# Computed maximum shift of a host atom, outward shift of the neighbours, density of states near the Fermi level and defect formation energy for a set of point defects in crystals that contain aluminium

Listed below are the maximum shift of a host atom, outward shift of the neighbours, density of states near the Fermi level and defect formation energy of 16 point defects in crystals that contain aluminium, each computed at the r2SCAN level with VASP.

| crystal | crystal structure | defect | max. shift of a host atom (Å) | mean outward shift of neighbours (Å) | DOS within 0.4 eV of the Fermi level (states/eV per atom) | defect formation energy (eV) |
|---|---|---|---|---|---|---|
| HfAl | P4/mmm | Al vacancy, cell of 31 atoms | 0.06 | 0.005 | 0.671 | 2.76 |
| LaAl2Ru2B | P4/mmm | B vacancy, cell of 23 atoms | 0.13 | 0.087 | 0.507 | 1.93 |
| Al4Ni3Pt | P4/mmm | Al-on-Pt antisite, cell of 32 atoms | 0.06 | 0.020 | 0.365 | 1.74 |
| Ta3Al5 | P4/mmm | Al vacancy (next to 8 Al and 4 Ta), cell of 31 atoms | 0.06 | −0.023 | 0.350 | 1.08 |
| Al2Au | antifluorite | Al vacancy, cell of 23 atoms | 0.05 | 0.048 | 0.334 | 1.10 |
| TiTaAl6 | Cmmm | Ti-on-Ta antisite, cell of 32 atoms | 0.02 | −0.008 | 0.327 | −0.25 |
| NbAlRu2 | Heusler | Ru vacancy, cell of 31 atoms | 0.09 | −0.059 | 0.297 | 2.88 |
| Al3Ru2 | I4/mmm | Al-on-Ru antisite, cell of 25 atoms | 0.13 | 0.035 | 0.289 | −0.18 |
| HfAl3 | I4/mmm | Al-on-Hf antisite, cell of 32 atoms | 0.07 | −0.024 | 0.288 | 3.04 |
| Al4W | Cm | W-on-Al antisite (site 6 of 7), cell of 30 atoms | 0.18 | −0.020 | 0.286 | 0.84 |
| MgAl2Cu | Cmcm | Cu vacancy, cell of 31 atoms | 0.11 | −0.024 | 0.264 | 1.36 |
| NbAl10Mo | R-3 | Mo vacancy, cell of 47 atoms | 0.10 | 0.014 | 0.247 | 3.24 |
| NbAl3 | I4/mmm | Nb vacancy, cell of 35 atoms | 0.12 | −0.027 | 0.201 | 2.99 |
| NaAlSi | P4/nmm | Na vacancy, cell of 23 atoms | 0.13 | −0.051 | 0.181 | 1.20 |
| Al2InPN2 | P3m1 | P vacancy, cell of 23 atoms | 0.20 | −0.113 | 0.118 | 2.68 |
| Al4PN3 | P3m1 | N vacancy (site 1 of 3), cell of 31 atoms | 0.22 | −0.048 | 0.112 | 6.12 |

Of the crystals in the table, the N vacancy in Al4PN3 had the largest maximum shift of a host atom (0.22 Å) and the Ti-on-Ta antisite in TiTaAl6 the smallest maximum shift of a host atom (0.02 Å). When the crystals were compared pairwise, the one with the larger maximum shift of a host atom usually had the lower density of states near the Fermi level. For the B vacancy in LaAl2Ru2B and the Al-on-Hf antisite in HfAl3, the relation was reversed: the B vacancy in LaAl2Ru2B had the larger maximum shift of a host atom (0.13 Å, compared with 0.07 Å), yet its density of states near the Fermi level (0.507 states/eV per atom) was higher than that of the Al-on-Hf antisite in HfAl3 (0.288 states/eV per atom). All defects were neutral, and their energies refer to atoms exchanged with the pure elements.